# Calculated density and volume per atom for crystals of three elements

PET-OMat-S calculations in UPET 0.3.1 supply the density and volume per atom for the 15 crystals of three elements of this table. No calculation is needed for the mean atomic mass, which the formula fixes.

```
crystal                   density (g/cm³)  volume per atom (Å³)  mean atomic mass (u)
Y3TiN4 (Cmmm)                         5.8                  13.3                  46.3
ZrWGe2 (Immm)                         9.8                  17.7                 105.1
ZrRuSi4 (Amm2)                        5.6                  15.0                  50.8
Ti2TaC2 (P6_3/mmc)                    7.8                  12.8                  60.1
SrVO3 (cubic perovskite)              5.2                  12.0                  37.3
Fe7Ni2W (Amm2)                        9.7                  11.8                  69.2
TiAl2Pt (P4/mmm)                      7.9                  15.5                  74.2
GeSnC2 (P6_3mc)                       6.2                  14.3                  53.8
Ga3Sb2As (I-4m2)                      5.2                  27.9                  87.9
Zr3Si3N8 (Pm)                         4.0                  13.8                  33.6
Co2NiSi6 (Cmcm)                       4.9                  12.9                  38.3
FeCoB2 (Imma)                         7.2                   7.9                  34.1
PdPt3Bi8 (R-3)                       12.3                  26.6                 197.0
Cd2TeSe (Pmc2_1)                      5.4                  33.0                 107.8
TiAlPt2 (P4/mmm)                     12.8                  15.1                 116.3
```

The mean atomic mass and the volume per atom mostly rise together across the table. Compared with Zr3Si3N8, Fe7Ni2W has the higher mean atomic mass (69.2 u against 33.6 u) and still the smaller volume per atom (11.8 Å³ against 13.8 Å³).